### Calculated minimum optical phonon frequency and shear modulus for crystals of space group Amm2

We take 8 crystals of space group Amm2 and compare their minimum optical phonon frequency and shear modulus, calculated with SevenNet-l3i5+D3(BJ) using SevenNet.

```
crystal	min. optical phonon at Γ (cm⁻¹)	shear modulus (GPa)
In4SbAs2P	26	19.3
Al4SbAs2P	56	27.8
ScVPb2O6	41	27.9
Ga4SbAs2P	56	28.4
ScTaPb2O6	42	48.2
SrTi2PbO6	60	65.6
Ba3HfTi2O9	81	81.8
AlGaB2N4	184	158.7
```

The highest minimum optical phonon frequency belongs to AlGaB2N4, at 184 cm⁻¹, and the lowest minimum optical phonon frequency to In4SbAs2P, at 26 cm⁻¹. As the shear modulus goes up, the minimum optical phonon frequency mostly goes up with it. Take ScTaPb2O6 and Al4SbAs2P: the shear modulus is higher for ScTaPb2O6 (48.2 GPa against 27.8 GPa), but the minimum optical phonon frequency is lower (42 cm⁻¹ against 56 cm⁻¹).